Below, 16 crystals that contain boron with their formation energy and volume per atom, each value calculated at the PBEsol level in the unnamed code.

```
crystal,structure,formation energy (eV/atom),volume per atom (Å³)
Li2BC2,I4/mmm,0.778,9.48
AlIn3B2Sb6,C222,0.227,27.32
In2BSb2As,Imm2,0.212,26.04
MnIrB2P2,P1,-0.134,11.32
AlCdIr4B4,C2/m,-0.288,11.68
CrB4,Immm,-0.347,7.28
B2SbN3,Cmc2_1,-0.451,9.44
MnCoB2,Pmc2_1,-0.464,7.81
SrPt6B2,P6/mmm,-0.533,16.46
V4In2BO,P-3m1,-0.554,13.55
Ti6GaSiB,P-6,-0.590,14.59
HfVB2,Pmn2_1,-0.755,10.78
HfNbB2,Pmn2_1,-0.818,11.93
Ti2BC,P2_1/m,-0.824,10.29
NaBF4,Cmcm,-2.976,12.16
BaAlBO3F2,P-62c,-3.221,11.94
```

The volume per atom of AlIn3B2Sb6 is the largest in the set (27.32 Å³), and that of CrB4 is the smallest (7.28 Å³). I see no consistent connection between formation energy and volume per atom in these data. For the 3 entries that contain indium, the average volume per atom comes to 22.30 Å³, and for the remainder to 11.17 Å³.